Calculated density of states near the Fermi level and Fermi velocity of crystals that contain aluminium

The table below lists the density of states near the Fermi level and Fermi velocity of 8 crystals that contain aluminium, calculated with PBE+D2 in Quantum ESPRESSO. The geometries were taken from an earlier relaxation carried out with PBE. Mean atomic masses are included for reference. They follow from the formula and are not outputs of the calculations.

| crystal | structure | mean atomic mass (u) | DOS within 0.2 eV of the Fermi level (states/eV per atom) | mean Fermi velocity (×10⁵ m/s) |
|---|---|---|---|---|
| AlCoNi | P3m1 | 48.2 | 0.954 | 2.30 |
| Al2NiAg | R3m | 55.1 | 0.497 | 5.26 |
| AlCoCu | P3m1 | 49.8 | 0.878 | 2.51 |
| Al2NiCu | P4/mmm | 44.1 | 0.228 | 9.22 |
| AlCoAg | P3m1 | 64.6 | 0.775 | 3.00 |
| Al2CuAg | R3m | 56.3 | 0.284 | 9.17 |
| TiAlCo2 | P4/mmm | 48.2 | 0.547 | 2.97 |
| AlCo | CsCl type | 43.0 | 0.443 | 3.04 |

The highest density of states near the Fermi level in the table belongs to AlCoNi (0.954 states/eV per atom), the lowest to Al2NiCu (0.228 states/eV per atom). In general, the Fermi velocity is lower where the density of states near the Fermi level is higher, with some exceptions. Not every pair follows the trend, however. Al2NiAg has a higher density of states near the Fermi level than AlCo, with 0.497 states/eV per atom compared with 0.443 states/eV per atom, but its Fermi velocity of 5.26 ×10⁵ m/s is higher than the 3.04 ×10⁵ m/s of AlCo. The mean density of states near the Fermi level is 0.719 states/eV per atom for the 5 crystals that contain cobalt and 0.336 states/eV per atom for all other crystals in the table.